The table below lists the density of states near the Fermi level and surface energy of 15 films that contain magnesium, all calculated with r2SCAN in GPAW.

| crystal | crystal structure | film | DOS within 0.2 eV of the Fermi level (states/eV per atom) | surface energy (J/m²) |
|---|---|---|---|---|
| MgAlB4(100) | Immm | 9.1 Å | 0.162 | 2.658 |
| MgTaN2(110) | P4/mmm | 10.9 Å | 0.166 | 1.306 |
| BaMgSi(100) | P4/nmm | 11.5 Å | 0.182 | 0.851 |
| MgAl2AgAu2(10-10) | P-3m1 | 11.6 Å | 0.280 | 1.180 |
| LiMgPdSn(110) | F-43m | 9.1 Å | 0.318 | 0.858 |
| MgGaAu2(10-10) | P6_3/mmc | 11.4 Å | 0.333 | 1.302 |
| MgAg3(111) | Cu3Au type | 4.7 Å | 0.335 | 0.863 |
| Mg2Cu2SnSb(100) | Pmn2_1 | 8.7 Å | 0.362 | 0.944 |
| MgAl2Cu(001) | Cmcm | 7.0 Å | 0.370 | 1.549 |
| MgIr2Si(110) | Heusler | 6.3 Å | 0.521 | 1.507 |
| MgGaNi2(110) | Heusler | 4.1 Å | 0.527 | 1.154 |
| YMgTl(10-10) | P-62m | 12.9 Å | 0.579 | 1.270 |
| MgZr(11-20) | R-3m | 10.6 Å | 0.892 | 1.419 |
| MgSc2Ga2(100) | P4/mbm | 3.6 Å | 1.153 | 1.516 |
| Mg2Sc(10-10) | P6_3/mmc | 8.3 Å | 1.200 | 0.917 |

Knowing the surface energy of a crystal here tells you little about its density of states near the Fermi level.